For 6 crystals of three elements, the refractive index, formation energy and mean nearest-neighbour distance given below were obtained from PBEsol calculations carried out in VASP.

```
crystal,structure,long-wavelength refractive index,formation energy (eV/atom),mean nearest-neighbour distance (Å)
BAsO4,I-4,1.8,-1.76,1.51
Na2SO4,Cmcm,1.5,-1.91,1.73
GaAlN2,Pmn2_1,2.3,-1.07,1.90
Au3AsS3,R3c,3.5,-0.06,2.31
MgZnS2,P3m1,2.2,-1.10,2.35
CsAsBr4,Cmmm,2.0,-0.95,2.77
```

- A higher refractive index is, for most entries, accompanied by a higher formation energy.
- The trend does not hold for GaAlN2 and CsAsBr4. Although the refractive index of GaAlN2, 2.3, is higher than that of CsAsBr4, 2.0, the formation energy of GaAlN2 (−1.07 eV/atom) is lower than that of CsAsBr4 (−0.95 eV/atom).
- With −0.06 eV/atom, Au3AsS3 has the highest formation energy of all entries, whereas the formation energy of Na2SO4, −1.91 eV/atom, is the lowest.